### Computed maximum zone-centre phonon frequency without LO shift and volume per atom for crystals that contain aluminium

The table below lists the calculated maximum zone-centre phonon frequency without LO shift and volume per atom of 8 crystals that contain aluminium. All values were obtained with PBEsol in Quantum ESPRESSO.

\begin{tabular}{lrrr}
\hline
crystal & structure & max. phonon at Γ, no LO shift (cm⁻¹) & volume per atom (Å³) \\
\hline
AlAuSe2 & P-3m1 & 299.05 & 19.581 \\
MnAl3 & Cu3Au type & 383.27 & 13.880 \\
YAlN2 & I4\_1/amd & 634.13 & 11.724 \\
Sc2AlInN4 & P4mm & 737.04 & 10.938 \\
Al2Mo & I4/mmm & 316.95 & 15.063 \\
LiAlS2 & I-42d & 436.22 & 19.549 \\
ScAlO3 & R3c & 702.57 & 9.693 \\
Al5Cu & P4/mmm & 313.23 & 15.143 \\
\hline
\end{tabular}

The maximum zone-centre phonon frequency without LO shift ranges from 299.05 cm⁻¹ for AlAuSe2 up to 737.04 cm⁻¹ for Sc2AlInN4. Crystals with a higher maximum zone-centre phonon frequency without LO shift tend to have a smaller volume per atom. An exception is LiAlS2: its maximum zone-centre phonon frequency without LO shift is higher than that of Al2Mo (436.22 cm⁻¹ against 316.95 cm⁻¹), yet its volume per atom is larger (19.549 Å³ against 15.063 Å³).